The formation energy, mean nearest-neighbour distance and density of 18 crystals that contain rhenium were calculated with r2SCAN in the unnamed code and are gathered in the table that follows.

| crystal | structure | formation energy (eV/atom) | mean nearest-neighbour distance (Å) | density (g/cm³) |
|---|---|---|---|---|
| Sr2MgReO6 | Fm-3m | −2.724 | 2.10 | 6.53 |
| RePbF6 | R-3m | −2.431 | 2.05 | 7.60 |
| ThReB4 | Cmmm | −0.584 | 2.03 | 11.45 |
| TaRe3Te4S4 | R3m | −0.551 | 2.50 | 8.53 |
| ZrTi3Re8 | P3m1 | −0.291 | 2.69 | 14.51 |
| TiRe2 | P6_3/mmc | −0.255 | 2.67 | 14.43 |
| ScTa3Re2 | Imm2 | −0.235 | 2.79 | 14.79 |
| ScTaNb2Re2 | Imm2 | −0.180 | 2.79 | 12.09 |
| ScNb3Re2 | Imm2 | −0.177 | 2.79 | 10.68 |
| Re3N | P-6m2 | −0.103 | 2.29 | 19.47 |
| NbRe2 | CdI2 type | −0.074 | 2.72 | 16.43 |
| Mn3Al2Re | Amm2 | −0.058 | 2.45 | 9.25 |
| Re2W3 | R-3m | 0.053 | 2.69 | 19.84 |
| ReW | CsCl type | 0.067 | 2.71 | 20.02 |
| ReW3 | P4_2/mmc | 0.133 | 2.58 | 19.37 |
| GaRe3 | Pm-3n | 0.234 | 2.52 | 17.88 |
| InAgPdRe | F-43m | 0.472 | 2.81 | 12.58 |
| Re3Ge | Pm-3n | 0.512 | 2.52 | 17.89 |

Crystals with a higher density tend to have a higher formation energy as well, though the trend is not strict. Not every pair follows it, however. For Re3N the density is 19.47 g/cm³ and for InAgPdRe it is 12.58 g/cm³, so Re3N has the higher density, but its formation energy of −0.103 eV/atom is lower than the 0.472 eV/atom found for InAgPdRe. Another departure from the trend appears with ZrTi3Re8 and Mn3Al2Re. Although the density of ZrTi3Re8 is higher (14.51 g/cm³ compared with 9.25 g/cm³ for Mn3Al2Re), its formation energy (−0.291 eV/atom) is lower than that of Mn3Al2Re (−0.058 eV/atom).